Distance to the site's neighbours and change in volume per atom across point defects in crystals that contain oxygen

This entry covers 14 point defects in crystals that contain oxygen. Their distance to the site's neighbours and change in volume per atom come from PBE calculations run in VASP.

| crystal | crystal structure | defect | mean distance to neighbours (Å) | change in volume (%) |
|---|---|---|---|---|
| SiGe3O8 | P2 | Bi-doped, cell of 24 atoms | 2.1799 | 7.9 |
| TaNbO5 | P2/m | 10% H | 1.9293 | -1.6 |
| Li2IrReO6 | R-3 | 25% Zn | 1.9353 | 2.0 |
| Mg2ZnCdO4 | P4mm | Al-doped, cell of 32 atoms | 1.9174 | 2.5 |
| Cu2O | Cmme | 25% N, +2.4% biaxial strain in the (110) plane | 1.8341 | -1.3 |
| NaPd3O4 | Pm-3n | Cd-doped, cell of 32 atoms | 2.4442 | 1.4 |
| ZnAl2O4 | spinel | Pb-doped, cell of 28 atoms | 2.2728 | 6.6 |
| V2Mn2O7 | C2/m | 16.7% Ti | 1.8541 | -0.3 |
| Ba2LiOsO6 | Fm-3m | 12.5% Sr | 2.8501 | -1.2 |
| BaSnO3 | cubic perovskite | 12.5% K | 3.0133 | -0.1 |
| HfTi3O8 | P-4m2 | 8.33% Nb | 1.9925 | 0.8 |
| MgZnO2 | P3m1 | 12.5% La | 2.2506 | 5.6 |
| TaAlO4 | Pbcn | 3.12% Cl | 2.3595 | 2.1 |
| MgZn4O5 | R3m | 25% Al | 1.8680 | 3.0 |

BaSnO3 with 12.5% K has the largest distance to the site's neighbours in the table, at 3.0133 Å, and Cu2O with 25% N the smallest, at 1.8341 Å. The distance to the site's neighbours does not follow the change in volume per atom in any clear way here.